We report the minimum direct gaps of 12 crystals of space group R3. The values were obtained from PBEsol calculations in FLEUR MaX-R8.1. The column for mean atomic mass is derived from the formula, not from the calculations.

```
crystal    minimum direct gap (eV)  mean atomic mass (u)
Ru4Si3Ge                      0.29                 70.15
TaNbAg2O6                     1.75                 58.56
ScIn3O6                       2.24                 48.54
HfZn2GeO6                     3.05                 47.79
Li2NbBiO6                     1.69                 41.18
ScGa2InO6                     2.98                 39.52
Y3AlO6                        4.66                 38.97
Li2ZrWO6                      3.23                 38.49
TiZn2GeO6                     2.93                 34.73
ScAl2InO6                     3.53                 30.97
Al5InN6                       2.91                 27.81
B6PN5                         3.78                 13.82
```

Y3AlO6 shows the largest minimum direct gap, 4.66 eV. At the other end, Ru4Si3Ge has the smallest minimum direct gap, 0.29 eV. The mean atomic mass mostly decreases as the minimum direct gap increases, so a larger minimum direct gap usually means a lower mean atomic mass. The tendency does not hold for Y3AlO6 and Al5InN6. Although Y3AlO6 has a larger minimum direct gap, 4.66 eV compared with 2.91 eV, its mean atomic mass of 38.97 u is higher than the 27.81 u of Al5InN6. ScIn3O6 and Li2NbBiO6 likewise run against the tendency. With 2.24 eV, ScIn3O6 has a larger minimum direct gap than Li2NbBiO6, which has 1.69 eV. Nevertheless, the mean atomic mass of ScIn3O6 is higher: 48.54 u versus 41.18 u.